Crystals that contain nickel: density and volume per atom

The table holds calculated density and volume per atom. It covers 8 crystals that contain nickel. The method is MACE-MPA-0, and the program is MACE 0.3.16. The mean atomic mass follows directly from the formula of each crystal.

```
crystal              mean atomic mass (u)  density (g/cm³)  volume per atom (Å³)
Ni6Pd2Si7Ge (Pm)                     52.1            6.682                12.957
GeNi2O4 (spinel)                     36.3            5.816                10.360
Ni2B (antifluorite)                  42.7            7.517                 9.440
Fe6CoNi5 (P4/mmm)                    57.3            8.328                11.424
FeNiSn2 (P6/mmm)                     88.0            8.273                17.661
YNi5 (P6/mmm)                        63.7            7.739                13.673
Fe2CoNi (Cmmm)                       57.3            8.309                11.458
NiPt (I4_1/amd)                     126.9           15.601                13.506
```

The density ranges from 5.816 g/cm³ for GeNi2O4 to 15.601 g/cm³ for NiPt. Where the density is higher, the mean atomic mass is usually higher too. Compare Fe6CoNi5 with FeNiSn2. The density of Fe6CoNi5, 8.328 g/cm³, is higher than the 8.273 g/cm³ of FeNiSn2. The mean atomic mass of Fe6CoNi5, 57.3 u, is lower than the 88.0 u of FeNiSn2. This goes against the tendency. The density in g/cm³ equals 1.6605 times the mean atomic mass in u, divided by the volume per atom in Å³.